For 10 nickel vacancies, we calculated the outward shift of the neighbours and defect formation energy with SevenNet-0, using SevenNet 0.13.0. The results are given below.

| crystal | crystal structure | defect | mean outward shift of neighbours (Å) | defect formation energy (eV) |
|---|---|---|---|---|
| Al4Ni | R-3m | Ni vacancy, cell of 34 atoms | -0.2 | -0.05 |
| Ni3S4 | Fd-3m | Ni vacancy (4-fold site), cell of 27 atoms | 0.0 | 0.37 |
| NiPtSi | P3m1 | Ni vacancy (13-fold site), cell of 23 atoms | 0.0 | 1.04 |
| NiPdSiGe | P2_1/m | Ni vacancy, cell of 31 atoms | -0.1 | 1.04 |
| NiAs2 | Pa-3 | Ni vacancy, cell of 23 atoms | 0.2 | 1.17 |
| Al2NiRu | P4/mmm | Ni vacancy, −3% biaxial strain in the (001) plane, cell of 31 atoms | 0.0 | 1.19 |
| FeNi | P4/mmm | Ni vacancy, cell of 31 atoms | 0.0 | 1.22 |
| Ni | fcc | Ni vacancy, cell of 26 atoms | 0.0 | 1.36 |
| NiRu | R-3m | Ni vacancy, cell of 31 atoms | 0.0 | 1.42 |
| CoNiSi4 | P4/mmm | Ni vacancy, cell of 23 atoms | -0.1 | 1.91 |

Values of the defect formation energy lie between -0.05 eV, for the Ni vacancy in Al4Ni, and 1.91 eV, for the Ni vacancy in CoNiSi4. In this table, the defect formation energy and the outward shift of the neighbours vary largely independently of each other. The Ni vacancy in NiAs2 and the Ni vacancy in Al2NiRu have nearly the same defect formation energy (1.17 eV and 1.19 eV) but clearly different values of the outward shift of the neighbours (0.2 Å and 0.0 Å). All defects are treated as neutral, with energies given for atoms exchanged with the pure elements.